The table below lists the formation energy, bulk modulus and shear modulus of 8 crystals that contain molybdenum, as they were calculated with r2SCAN in VASP 6.6.1.

| crystal | formation energy (eV/atom) | bulk modulus (GPa) | shear modulus (GPa) |
|---|---|---|---|
| Ta4NbMo (C2/m) | −0.065 | 210 | 66.8 |
| AlRu2Mo (Heusler) | −0.359 | 264 | 95.1 |
| Al10WMo (P312) | −0.233 | 137 | 108.6 |
| WMo (Cmme) | 0.004 | 296 | 144.8 |
| MoP (NiAs type) | −0.638 | 226 | 157.9 |
| TaMo3C4 (Pm-3m) | −0.098 | 346 | 183.8 |
| Mo3PC2 (R32) | −0.169 | 295 | 184.0 |
| NbMoC2 (P4/mmm) | −0.297 | 327 | 196.1 |

The shear modulus and the bulk modulus went largely together: a higher shear modulus usually came with a higher bulk modulus. An exception was found in Al10WMo and Ta4NbMo. Although the shear modulus was higher for Al10WMo (108.6 GPa) than for Ta4NbMo (66.8 GPa), the bulk modulus of Al10WMo was lower: 137 GPa against 210 GPa.